The following formation energy, mean nearest-neighbour distance and maximum zone-centre phonon frequency without LO shift of 17 crystals that contain sulfur were calculated with UPET at the PET-OMat-S level.

| crystal | structure | formation energy (eV/atom) | mean nearest-neighbour distance (Å) | max. phonon at Γ, no LO shift (cm⁻¹) |
|---|---|---|---|---|
| In2Sb2Te4SeS | Imm2 | -0.13 | 2.973 | 176.0 |
| Hg4As2S | P4/mmm | 0.20 | 2.785 | 206.4 |
| MgCdSnS3 | P3m1 | -0.75 | 2.731 | 277.2 |
| Cd6Te3Se2S | P3m1 | -0.52 | 2.717 | 257.3 |
| La2BeSb2S | P-6m2 | -0.66 | 2.715 | 739.7 |
| Ba2CeCrS6 | P4/mmm | -1.40 | 2.644 | 358.9 |
| Zn2Pb3Se2S3 | R3m | -0.47 | 2.626 | 259.6 |
| Hg5SeS4 | I-4m2 | -0.14 | 2.612 | 246.7 |
| Sr2NbInS6 | Pmm2 | -1.19 | 2.538 | 417.6 |
| HfSnPb2S6 | Pmm2 | -0.67 | 2.525 | 390.4 |
| Sm2CuS4 | I4/mmm | -1.37 | 2.515 | 449.4 |
| In2AgS4 | I4/mmm | 0.09 | 2.412 | 323.2 |
| CdHg5S6 | C2 | -0.19 | 2.403 | 339.1 |
| MnCoTe2S2 | Pm | -0.29 | 2.365 | 338.1 |
| FeMo4S8 | F-43m | -0.70 | 2.330 | 429.9 |
| Sc2BeP2S | P-6m2 | -0.94 | 2.315 | 909.2 |
| Ni4GeS8 | F-43m | -0.23 | 2.287 | 321.9 |

The formation energy tends to run against the maximum zone-centre phonon frequency without LO shift: a higher maximum zone-centre phonon frequency without LO shift usually comes with a lower formation energy. La2BeSb2S and Ba2CeCrS6 go against this tendency: La2BeSb2S has the higher maximum zone-centre phonon frequency without LO shift (739.7 cm⁻¹ against 358.9 cm⁻¹), yet its formation energy is higher (-0.66 eV/atom against -1.40 eV/atom). The formation energy ranges from -1.40 eV/atom for Ba2CeCrS6 to 0.20 eV/atom for Hg4As2S. For the 3 crystals that contain mercury, the mean formation energy comes to -0.04 eV/atom, while the other crystals give -0.66 eV/atom.

Some of these crystals exist only on paper. Calculations of this kind leave open whether they can be made.